What this table holds is the electron affinity, ionisation energy and band gap of 7 sheets that contain selenium. None of it is measured: every value comes from PBE+rVV10L calculations run in VASP 6.6.1. The starting point is a set of structures relaxed with PBE+D3(BJ), a different method from the one behind these results.

| crystal | form | electron affinity (eV) | ionisation energy (eV) | band gap (eV) |
|---|---|---|---|---|
| PtSnSe4 | single layer | 4.671 | 5.455 | 0.784 |
| GaSe | 2 layers | 4.037 | 5.505 | 1.469 |
| HfSeS | 4 layers | 5.132 | 5.697 | 0.565 |
| SnSe2 | 4 layers | 5.329 | 5.884 | 0.555 |
| ZrSe2 | single layer | 5.171 | 5.527 | 0.357 |
| HfSe2 | 4 layers | 5.129 | 5.452 | 0.323 |
| PtSe2 | turned 180°, Se over Se | 4.545 | 5.375 | 0.830 |

If you run down the column, SnSe2 has the highest ionisation energy at 5.884 eV, and PtSe2 has the lowest at 5.375 eV. Looking across the table, a larger electron affinity tends to come with a higher ionisation energy. Compare HfSe2 with GaSe. The electron affinity is larger for HfSe2 (5.129 eV against 4.037 eV), but the ionisation energy of HfSe2 is lower (5.452 eV against 5.505 eV).